## Listing of band gaps for crystals that contain iodine

We calculate band gaps for 8 crystals that contain iodine with PBEsol, using Quantum ESPRESSO, and list them below. A prior relaxation with PBE+D3(BJ) supplies the structures used here. Unlike the other values, the mean atomic mass follows directly from the formula.

```
crystal            band gap (eV)  mean atomic mass (u)
SbSeI (Pnma)                1.25                109.21
Sb2SeSI2 (Pmc2_1)           1.24                101.39
Ta2PIN2 (Pc)                0.00                 91.30
BeIBr (Ima2)                4.38                 71.94
CdI2 (R-3m)                 1.91                122.07
TaSbP2I2 (P-6m2)            0.00                103.08
AsPI4N2 (Cm)                1.17                 80.19
SI2O6 (C2/c)                1.82                 42.43
```

Knowing the band gap of a crystal here says little about its mean atomic mass. Of the crystals listed, 3 contain phosphorus. Their mean band gap is 0.39 eV, that of the others 2.12 eV.

Whether every crystal listed can be made remains open, since calculations of this kind do not show it. Some exist only on paper.